# Defect formation energy, maximum shift of a host atom and outward shift of the neighbours of oxygen vacancies

For 10 oxygen vacancies, the defect formation energy, maximum shift of a host atom and outward shift of the neighbours were computed at the SevenNet-0+D3(BJ) level in SevenNet and are listed here.

```
crystal	crystal structure	defect	defect formation energy (eV)	max. shift of a host atom (Å)	mean outward shift of neighbours (Å)
Zn2AlGa3O8	R-3m	O vacancy (next to 1 Al, 2 Ga and 1 Zn), cell of 27 atoms	5.85	0.42	-0.1
Rb2Hf2O5	P4/mmm	O vacancy (6-fold site), cell of 35 atoms	7.12	0.31	0.3
HfO2	Pca2_1	O vacancy (3-fold site), cell of 23 atoms	7.41	0.08	0.0
K2TaNbO6	Pmm2	O vacancy (site 5 of 5), cell of 29 atoms	4.92	0.27	0.3
LiTaO3	R3c	O vacancy, cell of 39 atoms	6.19	0.28	0.2
KLaTi2O6	Amm2	O vacancy (site 3 of 3), cell of 29 atoms	4.48	0.19	0.0
TeO2	P4_12_12	O vacancy, cell of 23 atoms	2.86	0.46	-0.2
SrSO3	P2_1/m	O vacancy (site 1 of 2), cell of 29 atoms	3.65	0.23	-0.2
Mg3ZnO4	Pm-3m	O vacancy (next to 4 Mg and 2 Zn), cell of 31 atoms	6.29	0.36	-0.1
AgNO2	Imm2	O vacancy, cell of 31 atoms	2.38	0.85	-0.6
```

In most cases, the crystals with the larger outward shift of the neighbours also showed the higher defect formation energy. Comparing the O vacancy in K2TaNbO6 with the O vacancy in HfO2 gave an exception. The O vacancy in K2TaNbO6 had a larger outward shift of the neighbours, 0.3 Å against 0.0 Å, and still a defect formation energy that was lower, 4.92 eV against 7.41 eV. We considered neutral defects only, with energies given for exchange of atoms with the pure elements.